**Density of states at the Fermi level and volume per atom across crystals that contain zirconium**

The rows hold 10 crystals that contain zirconium. Their density of states at the Fermi level and volume per atom are calculated values, obtained with PBE in VASP. Unlike the other values, mean atomic mass is taken directly from the formula.

| crystal | structure | DOS at the Fermi level (states/eV per atom) | volume per atom (Å³) | mean atomic mass (u) |
|---|---|---|---|---|
| CeZr3 | Cu3Au type | 1.90 | 24.420 | 103 |
| ZrTa | Cmmm | 1.68 | 20.216 | 136 |
| ZrC | rock salt | 0.15 | 13.062 | 52 |
| ScZr3 | Cu3Au type | 1.63 | 23.275 | 80 |
| ZrNbC2 | R-3m | 0.33 | 12.081 | 52 |
| Sr2ZrVO6 | P4/mmm | 0.26 | 13.081 | 41 |
| ZrTaCu2 | Pmma | 1.08 | 16.366 | 100 |
| Cs2ZrI2F4 | P4/mmm | 0.51 | 29.112 | 76 |
| Zr3O | R-3c | 0.39 | 18.071 | 72 |
| ZrTiSi4 | Amm2 | 0.20 | 15.591 | 42 |

The highest density of states at the Fermi level belongs to CeZr3 (1.90 states/eV per atom), and the lowest density of states at the Fermi level to ZrC (0.15 states/eV per atom). Crystals with a higher density of states at the Fermi level tend to have a higher mean atomic mass. Sr2ZrVO6 and ZrC go against this. Sr2ZrVO6 has the higher density of states at the Fermi level (0.26 states/eV per atom against 0.15 states/eV per atom) but the lower mean atomic mass (41 u against 52 u).